# Crystals that contain mercury compared by volume per atom and band gap

Calculations with r2SCAN+D3(BJ)-ATM in the unnamed plane-wave code give the volume per atom and band gap of 8 crystals that contain mercury, collected in the table below.

| crystal | volume per atom (Å³) | band gap (eV) |
|---|---|---|
| Hg4TeSe3 (P3m1) | 30.64 | 0.0 |
| CdHg3Te4 (P-4m2) | 34.98 | 0.0 |
| HgSe (P3_221) | 26.75 | 1.2 |
| Mg2Cd2HgSe5 (C2) | 27.54 | 1.5 |
| HgTe (zinc blende) | 35.00 | 0.0 |
| HgO (P3_221) | 16.44 | 1.7 |
| Zn3Hg3Se2S4 (P1) | 23.35 | 0.6 |
| HgSe (wurtzite) | 29.21 | 0.0 |

As a rule, the band gap falls as the volume per atom rises in this table. Not every pair fits. With a volume per atom of 27.54 Å³, Mg2Cd2HgSe5 is ahead of Zn3Hg3Se2S4 at 23.35 Å³, but its band gap of 1.5 eV is larger than the 0.6 eV of Zn3Hg3Se2S4. The 3 crystals that contain tellurium have a mean band gap of 0.0 eV, the others one of 1.0 eV.